# Point defects in crystals that contain oxygen compared by maximum atomic spin moment and maximum gap near the Fermi level

This table gathers the maximum atomic spin moment and maximum gap near the Fermi level of 9 point defects in crystals that contain oxygen, all computed at the HSE03 level with the unnamed plane-wave code. All structures entered the calculations already relaxed, the relaxation having been done with PBEsol.

```
crystal   crystal structure                                                               defect  max. spin moment of an atom (μB)  max. gap near the Fermi level (eV)
MgMn4O6                 P-1                                     F interstitial, cell of 34 atoms                             3.975                               1.823
HfTi3O8                C222                           Ti vacancy (site 1 of 2), cell of 35 atoms                             0.963                               2.494
MgHfTiO5               Amm2                                           Ta-doped, cell of 48 atoms                             0.514                               3.840
ScAl3O6                  R3                           Al vacancy (site 3 of 3), cell of 39 atoms                             0.505                               5.843
AlPO4                   I-4  Al vacancy, −1% biaxial strain in the (001) plane, cell of 29 atoms                             0.468                               4.524
ZnO                wurtzite                                                              4.17% N                             0.411                               1.755
Hf2TiO6                C222                                                               25% Ag                             0.315                               2.502
LiAlO2             P4_12_12                                         Li vacancy, cell of 31 atoms                             0.234                               5.766
SrTiO3                 Amm2                                           Bi-doped, cell of 30 atoms                             0.150                               1.310
```

In this table, the maximum gap near the Fermi level and the maximum atomic spin moment show no clear relation to each other. Among these crystals, the Al vacancy in ScAl3O6 has the largest maximum gap near the Fermi level, at 5.843 eV, and Bi-doped SrTiO3 the smallest, at 1.310 eV.